Computed formation energies of crystals that contain niobium

We calculated the formation energies of 20 crystals that contain niobium with r2SCAN+rVV10. The runs were done in the unnamed code. The table below collects the results. The calculations do not produce the mean atomic mass. We obtain it from the formula of each crystal. Some of these crystals exist only on paper. The calculations do not show which of them can be made.

```
crystal	mean atomic mass (u)	formation energy (eV/atom)
SrMgNb2Pb2O9 (P-3m1)	57.08	-2.6576
Ta6NbC7 (Immm)	90.19	-0.7500
Zr2Nb2CN3 (P4mm)	52.79	-1.4792
Nb2O5 (I4/mmm)	37.97	-2.7136
NbW2MoS8 (P-6m2)	67.75	-1.0716
NbWSe3S (Pmm2)	90.95	-0.8819
NbSnPbC (R3m)	107.71	0.2905
Nb2Cr3Mo (R-3m)	72.96	0.1537
BaNb6O16 (Amm2)	41.34	-2.9984
Ta8Nb2C5 (C2/m)	112.90	-0.7114
BaNb2Al2Pb3O12 (I4mm)	59.53	-2.6267
Hf3NbN4 (Pmmm)	85.55	-1.7955
Ca2NbBiO6 (Pmm2)	47.80	-2.5486
Ba2YNbO6 (Fm-3m)	55.25	-3.4674
NbWMo2 (Cmm2)	117.16	-0.0534
Sr2NbBiO6 (Amm2)	57.31	-2.5735
TiTaNb2C4 (P2/m)	57.83	-0.8374
TaNbAl2O8 (Cm)	37.98	-2.9395
TiNb2SnSe4S4 (C2/m)	66.38	-0.9994
Sr2NbSnO6 (P4/mmm)	48.29	-2.8085
```

The formation energy reaches its maximum of 0.2905 eV/atom for NbSnPbC. Its minimum, -3.4674 eV/atom, belongs to Ba2YNbO6. In most cases, the crystals with a higher formation energy also have a higher mean atomic mass. Compare TiTaNb2C4 with Hf3NbN4. The formation energy is higher for TiTaNb2C4 (-0.8374 eV/atom against -1.7955 eV/atom). The mean atomic mass is lower for TiTaNb2C4 (57.83 u against 85.55 u). The mean formation energy is -2.8149 eV/atom over the 9 crystals that contain oxygen. It is -0.7396 eV/atom over the remaining crystals.